## Table of distance to the site's neighbours and change in volume per atom for point defects in crystals that contain oxygen

For 18 point defects in crystals that contain oxygen, the distance to the site's neighbours and change in volume per atom were calculated in SevenNet 0.13.0 with SevenNet-0+D3(BJ), and the table collects the results.

| crystal | crystal structure | defect | mean distance to neighbours (Å) | change in volume (%) |
|---|---|---|---|---|
| SrCaTi2O6 | Cmcm | 25% Fe | 1.96 | −0.353 |
| Al2SiO5 | Pnma | F-doped, cell of 32 atoms | 1.77 | 1.025 |
| Sr3As2O8 | R-3m | Sn-doped, cell of 26 atoms | 1.94 | 3.746 |
| HfSiO4 | F-43m | Ag-doped, cell of 24 atoms | 1.99 | 0.068 |
| Pb3O4 | Pbam | Sn-doped, cell of 28 atoms | 2.13 | −1.577 |
| Y2Si2O7 | P2_1/m | B-doped, cell of 44 atoms | 1.51 | −1.450 |
| NaH3SO5 | Cc | 5% N | 1.03 | 1.130 |
| ZrHfTi2O8 | Cmm2 | 3.12% P | 2.42 | 2.701 |
| ZrHf2TiO8 | P-42m | N-doped, cell of 24 atoms | 1.89 | 0.308 |
| Al2GaInO6 | R3 | Cd-doped, cell of 40 atoms | 2.30 | 0.547 |
| YScTa2O8 | P2 | Hf-doped, cell of 48 atoms | 2.11 | −0.109 |
| SiO2 | Fddd | Sb-doped, cell of 36 atoms | 1.98 | 2.299 |
| Li2MnO3 | C2/m | P-doped, cell of 36 atoms | 2.26 | 2.671 |
| BaAl2O4 | P6_322 | 25% Pb | 2.19 | 8.383 |
| CaSeO4 | I4_1/a | N-doped, cell of 24 atoms | 1.75 | 0.790 |
| NaLiNbSbO6 | R3 | Mo-doped, cell of 40 atoms | 1.99 | 0.181 |
| Sr3Ti2O7 | I4/mmm | Ta-doped, cell of 24 atoms | 1.99 | 2.223 |
| ScTa2AlO8 | Imm2 | F-doped, cell of 36 atoms | 2.18 | 0.131 |

The change in volume per atom and the distance to the site's neighbours did not appear to be related in any clear way here. For distance to the site's neighbours, the extremes were ZrHfTi2O8 with 3.12% P at 2.42 Å and NaH3SO5 with 5% N at 1.03 Å.